Here are 7 crystals of four elements, with their formation energies as calculated with optB88-vdW using SIESTA. Mean atomic mass comes straight from the formula rather than from the calculations.

```
crystal            formation energy (eV/atom)  mean atomic mass (u)
W2Mo2Te7Se (Pm)                        -0.146                   128
Ga2In4TeSe5 (Cm)                       -0.518                    93
Cd7HgTe2S6 (P3m1)                      -0.612                    90
NiPtSiGe (Pm)                          -0.386                    89
Na4Au2SbAs (Amm2)                      -0.498                    85
Ti3ReSe3S5 (P3m1)                      -1.147                    61
Zn2CdGeO4 (Pm)                         -1.524                    47
```

- W2Mo2Te7Se tops the list for formation energy with -0.146 eV/atom, while Zn2CdGeO4 comes last with -1.524 eV/atom.
- As a rule, mean atomic mass and formation energy rise together in this table.
- Ga2In4TeSe5 and NiPtSiGe go against this tendency. Ga2In4TeSe5 has the higher mean atomic mass (93 u against 89 u), yet its formation energy is lower than that of NiPtSiGe: -0.518 eV/atom compared with -0.386 eV/atom.
- Cd7HgTe2S6 and Na4Au2SbAs break the pattern too: Cd7HgTe2S6 has the higher mean atomic mass of the two (90 u against 85 u), yet its formation energy of -0.612 eV/atom is lower than the -0.498 eV/atom of Na4Au2SbAs.
- For formation energy, the 3 crystals that contain tellurium average -0.425 eV/atom, against -0.889 eV/atom for the others.